Computed minimum direct gaps for a set of crystals of space group Cm that contain phosphorus

Here we look at 11 crystals of space group Cm that contain phosphorus. Their minimum direct gaps, as listed below, are results of calculations with LDA, performed in GPAW. These calculations start from crystal structures that had been relaxed with r2SCAN. The mean atomic mass given in the table is not a result of the calculations. It follows directly from the chemical formula.

| crystal | mean atomic mass (u) | minimum direct gap (eV) |
|---|---|---|
| In8AsP7 | 76 | 0.2 |
| Al2InBiP2 | 73 | 0.4 |
| GaIn3P4 | 67 | 0.4 |
| AlIn2AsP2 | 66 | 0.7 |
| AlGaIn2P4 | 56 | 1.0 |
| B6AsP5 | 25 | 1.3 |
| Ga8AsP7 | 53 | 1.4 |
| Al8AsP7 | 32 | 1.4 |
| AlGaInP3 | 51 | 1.5 |
| Al5InP6 | 36 | 1.5 |
| GaAlP2 | 40 | 1.6 |

When we compare minimum direct gap and mean atomic mass, we find that they tend to move in opposite directions: a larger minimum direct gap mostly goes with a lower mean atomic mass. The trend does not hold for AlGaInP3 and B6AsP5. Although the minimum direct gap of AlGaInP3 is larger (1.5 eV compared with 1.3 eV), its mean atomic mass of 51 u is higher than the 25 u of B6AsP5.